The band gaps below are computed values. We got them with G0W0@PBE in VASP 6.6.1, for 12 crystals that contain oxygen. Structures first, then these numbers. The structures were relaxed with PBE+D3(BJ). The mean atomic mass is just the formula, worked out. No calculation needed.

```
crystal	mean atomic mass (u)	band gap (eV)
LiHO (R3m)	8.0	7.8
MgH2O2 (P-3m1)	11.7	7.5
AlHO2 (Cmc2_1)	15.0	8.1
Mg4H2O5 (P-3m1)	16.3	6.9
SiCO4 (Cmmm)	17.3	3.4
CrO3 (Ama2)	25.0	4.0
MgGeO3 (P4mm)	29.0	3.3
CdH2O2 (P-3m1)	29.3	3.3
ZnO (P6_3/mmc)	40.7	1.9
LiNbSb2O6 (P4mm)	43.9	1.2
SnO2 (P6_3mc)	50.2	2.8
HgO (Pnma)	108.3	2.1
```

Put the band gap next to the mean atomic mass. Mostly, when one goes up, the other goes down. The trend isn't perfect. Compare SnO2 with ZnO. Band gap: 2.8 eV and 1.9 eV. Mean atomic mass: 50.2 u and 40.7 u. So SnO2 has the larger band gap, but its mean atomic mass is higher. Mean band gap: 6.7 eV for the 5 crystals that contain hydrogen, 2.7 eV for the others.